## Computed density and volume per atom for a set of crystals of the CsCl type

The table lists the density and volume per atom of 10 crystals of the CsCl type, calculated with PBE+SOC in the unnamed code. No calculation is needed for the mean atomic mass, which is determined by the formula.

| crystal | density (g/cm³) | mean atomic mass (u) | volume per atom (Å³) |
|---|---|---|---|
| KBr | 3.0 | 59.5 | 33.05 |
| RbBr | 3.7 | 82.7 | 36.86 |
| CaIn | 4.4 | 77.4 | 29.40 |
| SrCd | 5.0 | 100.0 | 33.26 |
| AlNi | 5.9 | 42.8 | 12.11 |
| TlBr | 7.2 | 142.1 | 32.95 |
| RbIr | 7.9 | 138.8 | 29.04 |
| GdO | 10.3 | 86.6 | 13.94 |
| NaIr | 10.5 | 107.6 | 17.07 |
| OsSi | 14.0 | 109.2 | 12.97 |

- RbBr has the largest volume per atom in the table, at 36.86 Å³, while AlNi has the smallest, at 12.11 Å³.
- Crystals with a larger volume per atom generally have a lower density, though not without exception.
- NaIr and AlNi run against this trend. The volume per atom of NaIr is larger (17.07 Å³ versus 12.11 Å³), while its density is higher (10.5 g/cm³ versus 5.9 g/cm³).
- Density is mean atomic mass over volume per atom. For NaIr the mass is 107.6 u and for AlNi it is 42.8 u, and this difference outweighs the larger volume per atom of NaIr, which is why NaIr is the denser of the pair.
- Crystals that contain bromine, of which there are 3, have a mean volume per atom of 34.29 Å³. The rest average 21.11 Å³.